# Computed lattice parameter a and Fermi velocity for crystals with the Heusler structure

Calculations with GPAW 26.7.0 at the PBEsol level yielded the lattice parameter a and Fermi velocity reported below for 10 crystals with the Heusler structure.

| crystal | a (Å) | mean Fermi velocity (×10⁵ m/s) |
|---|---|---|
| YCdAg2 | 6.8538 | 5.3 |
| Mg2CdAu | 6.6611 | 12.8 |
| Ta2InMo | 6.5553 | 2.3 |
| LuRu2Sn | 6.4591 | 2.7 |
| Cd2RhW | 6.4142 | 1.6 |
| CuPd2Sn | 6.2329 | 9.1 |
| InNi2Sn | 6.2271 | 8.3 |
| Ni2PtSn | 6.0282 | 5.7 |
| TiBeCo2 | 5.5308 | 3.2 |
| LiCo2Si | 5.4281 | 3.6 |

No systematic connection between the Fermi velocity and the lattice parameter a is apparent in these data. For the 3 crystals that contain cadmium, the mean lattice parameter a amounts to 6.6430 Å, whereas the other crystals have a mean of 6.0659 Å. The lattice parameter a is largest for YCdAg2 (6.8538 Å) and smallest for LiCo2Si (5.4281 Å).